Each row of the table is one of 16 films that contain carbon, and the columns give its work function and density of states near the Fermi level. The numbers were calculated in SIESTA with LDA. The structures used here are not relaxed with the same method. They were relaxed earlier with PBE.

| crystal | crystal structure | film | work function (eV) | DOS within 0.2 eV of the Fermi level (states/eV per atom) |
|---|---|---|---|---|
| Ta3CN2(010) | Amm2 | 4.6 Å | 4.37 | 1.06 |
| TaNbC(11-20) | P3m1 | 6.3 Å | 3.34 | 0.92 |
| TiWC(11-20) | P3m1 | 4.5 Å | 3.47 | 0.80 |
| NbC(10-10) | P6_3/mmc | 6.4 Å | 4.05 | 0.61 |
| RbC8(10-10) | P6/mmm | 8.6 Å | 2.83 | 0.55 |
| ZrHfC2(11-20) | R-3m | 5.0 Å | 3.54 | 0.51 |
| Zr3NbC4(11-20) | R-3m | 4.9 Å | 3.56 | 0.47 |
| Ta2VC3(110) | I4/mmm | 4.4 Å | 3.71 | 0.45 |
| NbSiC2(11-20) | P6_3mc | 8.0 Å | 3.89 | 0.43 |
| Si3Ge2C(100) | Imm2 | 5.5 Å | 5.05 | 0.41 |
| TiNbC2(10-10) | R-3m | 3.6 Å | 3.72 | 0.39 |
| Ti4CN3(110) | P4/mmm | 6.4 Å | 3.44 | 0.35 |
| Si2Ge5C3(11-20) | R3m | 5.2 Å | 4.79 | 0.30 |
| Hf2TiCN2(010) | Imm2 | 6.8 Å | 3.00 | 0.28 |
| SiGeC(010) | C2/m | 6.9 Å | 4.61 | 0.26 |
| ZrTaC2(110) | P4/mmm | 9.2 Å | 3.65 | 0.23 |

The work function and the density of states near the Fermi level do not follow each other in any clear way here. The mean density of states near the Fermi level is 0.32 states/eV per atom among the 3 crystals that contain germanium and 0.54 states/eV per atom among the others. Compare TiWC(11-20) and Ti4CN3(110). Their work functions, 3.47 eV and 3.44 eV, are close, while their densities of states near the Fermi level are not: 0.80 states/eV per atom for TiWC(11-20), 0.35 states/eV per atom for Ti4CN3(110).